Fluorine-doped crystals that contain oxygen and their distance to the site's neighbours, change in volume per atom and substitution energy

The distance to the site's neighbours, change in volume per atom and substitution energy given here for 11 fluorine-doped crystals that contain oxygen are calculated values, obtained with SevenNet-0 in SevenNet.

| crystal | crystal structure | defect | mean distance to neighbours (Å) | change in volume (%) | substitution energy (eV) |
|---|---|---|---|---|---|
| Ca3PbO | Pm-3m | F-doped, cell of 35 atoms | 2.60 | 1.63 | 0.30 |
| CdO | rock salt | F-doped, cell of 32 atoms | 2.49 | 0.76 | -0.81 |
| Mg3SeO2 | P-3m1 | F-doped, cell of 24 atoms | 2.40 | 2.03 | 0.89 |
| Ba2TiNbO6 | P4/mmm | F-doped, cell of 30 atoms | 2.30 | 1.03 | -0.39 |
| HfSnO4 | Cmmm | F-doped, cell of 24 atoms | 2.28 | 2.44 | 0.45 |
| LiNbO3 | R-3 | F-doped, cell of 40 atoms | 2.25 | -0.59 | -1.02 |
| BaSrTi2O6 | I4mm | F-doped, cell of 30 atoms | 2.23 | -0.78 | -0.59 |
| Mg2Zn3O5 | R3m | F-doped, cell of 30 atoms | 2.23 | 2.37 | 0.12 |
| Y2Ti2O7 | Fd-3m | F-doped, cell of 44 atoms | 2.18 | 1.37 | -0.53 |
| TiO2 | P4_2/mnm | F-doped, cell of 24 atoms | 2.17 | 1.47 | -0.76 |
| SiPbO3 | cubic perovskite | F-doped, cell of 40 atoms | 2.14 | 1.56 | -0.54 |

Values of change in volume per atom extend from -0.78 %, calculated for F-doped BaSrTi2O6, up to 2.44 %, calculated for F-doped HfSnO4. In most cases, the change in volume per atom is larger where the substitution energy is higher. One departure is seen for F-doped Ba2TiNbO6, whose substitution energy of -0.39 eV is higher than the -0.76 eV of F-doped TiO2, while its change in volume per atom of 1.03 % is smaller than the 1.47 % of F-doped TiO2.